# Computed bulk modulus and volume per atom of crystals of space group P4/mmm

Using UPET with PET-OMAD-S, I obtained bulk modulus and volume per atom for 16 crystals of space group P4/mmm. These are listed in the table.

```json
[
  {"crystal": "RbKCl2", "bulk modulus (GPa)": 16.55, "volume per atom (Å³)": 32.9},
  {"crystal": "CsCuICl", "bulk modulus (GPa)": 16.79, "volume per atom (Å³)": 37.7},
  {"crystal": "KN3", "bulk modulus (GPa)": 22.61, "volume per atom (Å³)": 17.0},
  {"crystal": "Na4SeS", "bulk modulus (GPa)": 24.96, "volume per atom (Å³)": 24.5},
  {"crystal": "AgSe3", "bulk modulus (GPa)": 45.05, "volume per atom (Å³)": 21.8},
  {"crystal": "Sn2SeS", "bulk modulus (GPa)": 47.76, "volume per atom (Å³)": 25.0},
  {"crystal": "Sc5GaAs6", "bulk modulus (GPa)": 83.71, "volume per atom (Å³)": 19.9},
  {"crystal": "BaHf2W2S6", "bulk modulus (GPa)": 100.13, "volume per atom (Å³)": 19.6},
  {"crystal": "WS2O", "bulk modulus (GPa)": 135.63, "volume per atom (Å³)": 20.6},
  {"crystal": "Sr2VInO6", "bulk modulus (GPa)": 148.61, "volume per atom (Å³)": 12.7},
  {"crystal": "Al2Ir", "bulk modulus (GPa)": 149.61, "volume per atom (Å³)": 16.9},
  {"crystal": "In2Pt8Sb", "bulk modulus (GPa)": 194.45, "volume per atom (Å³)": 16.8},
  {"crystal": "Ta2SiC", "bulk modulus (GPa)": 220.08, "volume per atom (Å³)": 13.8},
  {"crystal": "Al2RuOs", "bulk modulus (GPa)": 220.40, "volume per atom (Å³)": 13.3},
  {"crystal": "AlRh2Mo", "bulk modulus (GPa)": 231.42, "volume per atom (Å³)": 13.7},
  {"crystal": "PdRu", "bulk modulus (GPa)": 262.10, "volume per atom (Å³)": 13.9}
]
```

- On the whole, a higher bulk modulus goes with a smaller volume per atom in this table.
- An exception is PdRu: its bulk modulus (262.10 GPa) is higher than that of Sr2VInO6 (148.61 GPa), yet its volume per atom (13.9 Å³) is larger than that of Sr2VInO6 (12.7 Å³).
- I also find the tendency broken by Sn2SeS and KN3. The bulk modulus of Sn2SeS is higher, 47.76 GPa compared with 22.61 GPa, but its volume per atom of 25.0 Å³ is larger than the 17.0 Å³ of KN3.
- I find the largest volume per atom for CsCuICl (37.7 Å³) and the smallest for Sr2VInO6 (12.7 Å³).